## Crystals that contain sulfur compared by band gap and density

The table lists the band gap and density of 9 crystals that contain sulfur, calculated with r2SCAN in VASP. No calculation enters the mean atomic mass, which follows from the formula.

```
crystal	structure	mean atomic mass (u)	band gap (eV)	density (g/cm³)
Li6SeS2	I4/mmm	20.5	3.626	2.12
BeSO4	I-4	17.5	7.929	2.52
CsCuS2	Cmcm	65.1	1.140	3.06
SnSeS	R3m	76.6	0.911	5.00
CuAgHgSiS4	I-4	66.0	0.611	5.30
HfSn2Pb3S9	Cmmm	88.4	0.000	5.83
Sn4PbTe3S2	I4mm	112.9	0.212	6.14
SnPb2S3	I4/mmm	104.9	0.170	6.70
Pb2SeS	Cm	131.4	0.698	7.47
```

The highest density belongs to Pb2SeS, the lowest to Li6SeS2. Crystals with a higher mean atomic mass mostly have a higher density.

Li6SeS2 runs against this: its mean atomic mass is higher than that of BeSO4 (20.5 u against 17.5 u), but its density is lower (2.12 g/cm³ against 2.52 g/cm³). The volume per atom of Li6SeS2, 16.102 Å³, exceeds that of BeSO4, 11.549 Å³, by enough to outweigh the heavier atoms of Li6SeS2. This is why Li6SeS2 is the less dense of the two. For CsCuS2 and CuAgHgSiS4, the mean atomic mass is close (65.1 u, 66.0 u), while the density is not (3.06 g/cm³, 5.30 g/cm³).